### Table of work function and density of states near the Fermi level for films that contain gold

The table lists the work function and density of states near the Fermi level of 8 films that contain gold, calculated with LDA in Quantum ESPRESSO 7.5. Crystal structures come from a prior relaxation with PBEsol.

```
crystal,crystal structure,film,work function (eV),DOS within 0.2 eV of the Fermi level (states/eV per atom)
Al2Au(111),antifluorite,6.9 Å,4.6,0.610
Cu2Au(110),–,"8 Å, Au at the surface",5.3,0.323
CuAu(100),Pmmn,5.6 Å,5.1,0.279
BeAu(001),P2_13,9.3 Å,5.0,0.263
AgAuCl2(001),–,"11 Å, Au at the surface",5.6,0.153
InAu3(100),Pmmn,9.4 Å,5.2,0.371
AlAu2(001),I4/mmm,4.4 Å,5.1,0.433
LaAu(110),–,"10 Å, La at the surface",3.1,0.923
```

- The density of states near the Fermi level tends to be lower where the work function is larger.
- One exception: InAu3(100) has a larger work function than BeAu(001) (5.2 eV against 5.0 eV), while its density of states near the Fermi level is higher (0.371 states/eV per atom against 0.263 states/eV per atom).
- The highest density of states near the Fermi level belongs to LaAu(110), the lowest to AgAuCl2(001).